Crystals of space group R3m that contain sulfur compared by band gap and mean nearest-neighbour distance

The table below lists the band gap and mean nearest-neighbour distance of 12 crystals of space group R3m that contain sulfur, all calculated with PBE in VASP 6.6.1.

| crystal | band gap (eV) | mean nearest-neighbour distance (Å) |
|---|---|---|
| CuBS2 | 0.21 | 1.9789 |
| ZnHg4Te3S2 | 0.00 | 2.6709 |
| Mg2Zn3Cd2S7 | 1.51 | 2.4112 |
| Hg5TeSe2S2 | 0.00 | 2.6597 |
| Ag3TeS3Cl | 1.10 | 2.4945 |
| Cu5Se2S3 | 0.00 | 2.2718 |
| Sn2Pb5Se2S5 | 0.16 | 2.9977 |
| Zn3Cd2TeS4 | 0.00 | 2.4478 |
| Mg4Te2SeS | 1.55 | 2.6183 |
| Hg7SeS6 | 0.00 | 2.6035 |
| Hf4SeS7 | 0.55 | 2.5646 |
| Hg5SeS4 | 0.00 | 2.6057 |

The mean nearest-neighbour distance is largest for Sn2Pb5Se2S5, at 2.9977 Å, and smallest for CuBS2, at 1.9789 Å. For these crystals, the mean nearest-neighbour distance and the band gap appear to vary independently of each other. With a mean nearest-neighbour distance of 2.4112 Å and 2.4478 Å, Mg2Zn3Cd2S7 and Zn3Cd2TeS4 are almost alike in this respect. Their band gap is not: 1.51 eV against 0.00 eV.